**Computed Fermi velocity, degree of spin polarisation near the Fermi level and maximum atomic spin moment across elemental crystals**

The table below lists Fermi velocity, degree of spin polarisation near the Fermi level and maximum atomic spin moment for 6 elemental crystals. All values were calculated with PBE in GPAW 26.7.0. The crystal structures were relaxed beforehand with PBEsol.

| crystal | structure | mean Fermi velocity (×10⁵ m/s) | degree of spin polarisation (%) | max. spin moment of an atom (μB) |
|---|---|---|---|---|
| Fe | bcc | 4.2 | 46 | 2.132 |
| Ni | bcc | 2.8 | 56 | 0.552 |
| Co | P6_3/mmc | 3.3 | 64 | 1.665 |
| Ni | P6/mmm | 1.6 | 79 | 0.671 |
| Ni | fcc | 2.9 | 79 | 0.664 |
| Ni | hcp | 2.2 | 83 | 0.682 |

As a general tendency, the Fermi velocity is lower in crystals whose degree of spin polarisation near the Fermi level is higher. The trend does not hold for Co and Ni (bcc). Although Co has the higher degree of spin polarisation near the Fermi level (64 % versus 56 %), its Fermi velocity of 3.3 ×10⁵ m/s is higher than the 2.8 ×10⁵ m/s of Ni (bcc). In this set, the degree of spin polarisation near the Fermi level spans 46 % (Fe) to 83 % (Ni (hcp)).